The values of surface energy and mean nearest-neighbour distance below were calculated, not measured. They cover 13 films with (10-11) faces and were obtained with MACE-MPA-0 in MACE 0.3.16.

| crystal | crystal structure | film | surface energy (J/m²) | mean nearest-neighbour distance (Å) |
|---|---|---|---|---|
| Ga2O3(10-11) | R-3c | 8.3 Å | 1.2 | 1.8622 |
| TiO(10-11) | P-62m | 7.1 Å | 1.2 | 1.9716 |
| Sn4As3(10-11) | R-3m | 10.6 Å | 0.4 | 2.7542 |
| NaNbO3(10-11) | R-3 | 13.3 Å | 0.6 | 1.9890 |
| AlAg(10-11) | R-3m | 10.2 Å | 0.8 | 2.7066 |
| ScB2(10-11) | P6/mmm | 10.7 Å | 2.4 | 2.0086 |
| FeNi2Pt2(10-11) | R-3m | 6.9 Å | 2.1 | 2.4891 |
| Mo2N(10-11) | R-3m | 9.8 Å | 1.7 | 2.1116 |
| Pt4Os(10-11) | R-3m | 4.8 Å | 1.9 | 2.6169 |
| Ni4Pd(10-11) | R-3m | 6.6 Å | 2.2 | 2.4253 |
| Ti3O2(10-11) | R-3c | 4.2 Å | 1.6 | 1.9701 |
| Al2O3(10-11) | R-3c | 3.9 Å | 1.8 | 1.7367 |
| Ti2O3(10-11) | R-3c | 6.3 Å | 1.3 | 1.9039 |

For the surface energy, Sn4As3(10-11) marks the low end of the table and ScB2(10-11) the high end. No clear pattern links the surface energy to the mean nearest-neighbour distance in this set.